We calculate the net spin moments per atom of 18 crystals of space group Pmm2 with r2SCAN, using VASP, and collect the results below. A prior PBEsol relaxation fixes the structures used here. We take the mean atomic mass from the formula. It is not a calculation result.

| crystal | mean atomic mass (u) | net moment per atom (μB) |
|---|---|---|
| CeAuBiSb | 167 | 0.20 |
| LaCeAu2Bi2Sb2 | 167 | 0.10 |
| MnCoNi3Pt3 | 109 | 1.18 |
| Fe2PdPt | 103 | 1.71 |
| CoAg3 | 96 | 0.48 |
| Fe2CoNi3Pt2 | 92 | 1.38 |
| Fe2CoPt | 91 | 1.99 |
| FeCo2Ni4Au | 76 | 1.15 |
| MnCo2Ni4Pt | 75 | 1.30 |
| MnNi6Pt | 75 | 1.05 |
| CoCu2Ag | 73 | 0.42 |
| V2SnPbH2 | 72 | 0.58 |
| Co6RhRu | 70 | 1.43 |
| Al6Co2NiCuPt2 | 66 | 0.15 |
| Mn2Fe3Co3 | 57 | 2.35 |
| Al6Co2Ni2CuPt | 55 | 0.13 |
| MgCrPBr | 47 | 1.00 |
| ScTiSb2O6 | 43 | 0.07 |

These results do not tie the mean atomic mass to the net spin moment per atom in any consistent way. At 2.35 μB, the net spin moment per atom of Mn2Fe3Co3 is the largest in the set. ScTiSb2O6 has the smallest, 0.07 μB.